This table records the calculated band gap, electron affinity and ionisation energy for 6 films that contain oxygen. All calculations were done with rVV10 in VASP 6.6.1. Before these calculations, the structures were relaxed with r2SCAN.

```
crystal,crystal structure,film,band gap (eV),electron affinity (eV),ionisation energy (eV)
SrSO3(010),P2_1/m,10.5 Å,4.0,1.935,5.9
ThGeO4(110),I4_1/amd,12.8 Å,3.4,3.795,7.2
HfTiO4(010),P2_12_12,5.1 Å,2.8,3.985,6.8
In2O3(0001),R-3c,9.7 Å,1.3,5.147,6.5
LiInO2(110),I4_1/amd,4.6 Å,0.9,4.222,5.2
Ba2SnPbO6(100),I4/m,11.8 Å,0.2,5.814,6.0
```

A larger electron affinity tended to go with a smaller band gap in this set. Comparing In2O3(0001) with LiInO2(110) went against the tendency: the electron affinity of In2O3(0001) was larger (5.147 eV against 4.222 eV), yet its band gap was larger (1.3 eV against 0.9 eV).